Calculated mean nearest-neighbour distance, band gap and density for crystals of space group Pmn2_1

We calculated the mean nearest-neighbour distance, band gap and density of 7 crystals of space group Pmn2_1 with rev-vdW-DF2, using VASP. The table shows the results.

| crystal | mean nearest-neighbour distance (Å) | band gap (eV) | density (g/cm³) |
|---|---|---|---|
| Ga2NCl | 2.177 | 1.676 | 4.41 |
| NbBrN | 2.142 | 0.000 | 4.85 |
| WMoTe4 | 2.753 | 0.000 | 8.45 |
| Tl2NCl | 2.558 | 0.580 | 7.92 |
| In2NCl | 2.374 | 0.812 | 5.31 |
| NbCrSe4 | 2.515 | 0.000 | 5.97 |
| Al2NCl | 2.099 | 0.996 | 2.53 |

As a tendency, the band gap decreases as the density increases, so crystals with a higher density mostly show a smaller band gap. Tl2NCl and NbBrN break the pattern. The density is 7.92 g/cm³ for Tl2NCl and 4.85 g/cm³ for NbBrN, yet the band gap of Tl2NCl, 0.580 eV, is larger than the 0.000 eV of NbBrN. The 4 crystals that contain chlorine have a mean band gap of 1.016 eV, while the others have one of 0.000 eV. The series Al2NCl 0.996 eV, Ga2NCl 1.676 eV, In2NCl 0.812 eV, Tl2NCl 0.580 eV differs in only one element, taken further down the same group each time, but the band gap does not follow a single direction.